The following table summarises the density of states near the Fermi level, surface energy and work function of 14 films with (100) faces, each calculated with PBEsol as implemented in Quantum ESPRESSO 7.5.

```
crystal        crystal structure    film  DOS within 0.2 eV of the Fermi level (states/eV per atom)  surface energy (J/m²)  work function (eV)
Ni7RuSi4(100)               C2/m  15.2 Å                                                       0.54                    2.2                4.47
Si3GeC2(100)               I-4m2   8.2 Å                                                       0.18                    1.3                4.53
ZrHfC2(100)               P4/nmm   4.9 Å                                                       0.55                    3.8                3.63
HfTiN(100)                  Cmmm  13.9 Å                                                       0.60                    2.3                3.64
Ti2CN(100)                  Pmmn   6.0 Å                                                       0.57                    3.5                3.75
Al2Ni(100)                  C2/m  18.9 Å                                                       0.42                    1.6                4.45
Fe2Co5(100)                 C2/m  12.2 Å                                                       0.92                    2.7                4.55
MnFeCo(100)                 I4mm   7.0 Å                                                       1.25                    2.8                4.06
PtGe(100)                   Pnma  11.5 Å                                                       0.33                    1.5                4.85
TiPtSi2(100)              Pmn2_1   6.0 Å                                                       0.62                    1.4                4.63
Ti2N(100)                 rutile  12.3 Å                                                       0.87                    3.1                3.34
CoB(100)                    Pnma   7.6 Å                                                       0.68                    3.5                4.45
ZrAl3(100)                I4/mmm   6.0 Å                                                       0.69                    1.9                4.35
SiGe2C(100)               Pmn2_1   7.7 Å                                                       0.29                    1.4                4.69
```

The surface energy is highest for ZrHfC2(100) (3.8 J/m²) and lowest for Si3GeC2(100) (1.3 J/m²). In most cases, a higher surface energy goes together with a smaller work function.

The trend does not hold for CoB(100) and HfTiN(100). Although CoB(100) has the higher surface energy of the two (3.5 J/m² against 2.3 J/m²), its work function is larger than that of HfTiN(100) (4.45 eV against 3.64 eV). The tendency is broken again by Fe2Co5(100) and Al2Ni(100). For Fe2Co5(100) we find a higher surface energy than for Al2Ni(100), namely 2.7 J/m² against 1.6 J/m², and yet a work function of 4.55 eV, which is larger than the 4.45 eV found for Al2Ni(100).